### Distance to the site's neighbours, change in volume per atom and density of states near the Fermi level of point defects in crystals that contain iridium

This screening covered 17 point defects in crystals that contain iridium. Their distance to the site's neighbours, change in volume per atom and density of states near the Fermi level were computed with PBEsol in the unnamed code and are collected in the table.

```
crystal     crystal structure                                           defect  mean distance to neighbours (Å)  change in volume (%)  DOS within 0.4 eV of the Fermi level (states/eV per atom)
Ir3S8                     R-3                        O-doped, cell of 33 atoms                             2.20                −1.144                                                       0.25
LaIrSi3                  I4mm                       Pt-doped, cell of 25 atoms                             2.42                 0.243                                                       0.33
IrGe4                  P3_121                       Ru-doped, cell of 30 atoms                             2.52                −0.079                                                       0.27
PtIrSi2                P2_1/m                       As-doped, cell of 32 atoms                             2.53                 0.749                                                       0.17
ThIrSi3                  I4mm  16.7% Ga, −2% biaxial strain in the (001) plane                             2.56                 1.281                                                       0.40
TiIr3              Cu3Au type                       Mn-doped, cell of 32 atoms                             2.67                −0.582                                                       0.72
Al4CoCu2Ir               Cmm2                       Pd-doped, cell of 32 atoms                             2.67                 0.793                                                       0.11
AlIr                CsCl type                                         3.12% Pb                             2.68                 1.373                                                       0.43
Al3Ir                P6_3/mmc                                           25% Pt                             2.68                 0.505                                                       0.22
CrIr3              Cu3Au type                       Mo-doped, cell of 32 atoms                             2.69                 0.831                                                       0.75
Ga3In5Ir4               P-43m                       Sn-doped, cell of 24 atoms                             2.69                 1.344                                                       0.46
Ir3Mo                P6_3/mmc                       Cu-doped, cell of 24 atoms                             2.71                −0.502                                                       0.64
Ir5Sn7                   I4mm                       Ru-doped, cell of 36 atoms                             2.72                −0.222                                                       0.41
La8Pt5Ir                  I-4                                         12.5% Hf                             2.75                −2.876                                                       0.80
NbIr                   P4/mmm                       Ti-doped, cell of 32 atoms                             2.79                −0.304                                                       0.85
Ti3In3Ir2               P-62m                       Mo-doped, cell of 24 atoms                             2.87                −0.311                                                       0.55
Nb3Ir                   Pm-3n                                           25% Pt                             2.88                 0.376                                                       0.82
```

Ti-doped NbIr has the highest density of states near the Fermi level in the set, at 0.85 states/eV per atom, while the lowest density of states near the Fermi level belongs to Pd-doped Al4CoCu2Ir, at 0.11 states/eV per atom. There is a general trend for the density of states near the Fermi level and the distance to the site's neighbours to rise together, although it does not hold for every crystal. Mn-doped TiIr3 goes against the trend when set beside Ru-doped Ir5Sn7. Its density of states near the Fermi level is higher, 0.72 states/eV per atom against 0.41 states/eV per atom, while its distance to the site's neighbours is smaller, 2.67 Å against 2.72 Å. Likewise, Pt-doped LaIrSi3 has a higher density of states near the Fermi level than Pd-doped Al4CoCu2Ir (0.33 states/eV per atom and 0.11 states/eV per atom), and yet the distance to the site's neighbours is smaller for Pt-doped LaIrSi3, with 2.42 Å as opposed to 2.67 Å for Pd-doped Al4CoCu2Ir. If we split the table into crystals that contain aluminium and those that do not, the 3 in the first group have a mean density of states near the Fermi level of 0.25 states/eV per atom and the rest a mean of 0.53 states/eV per atom.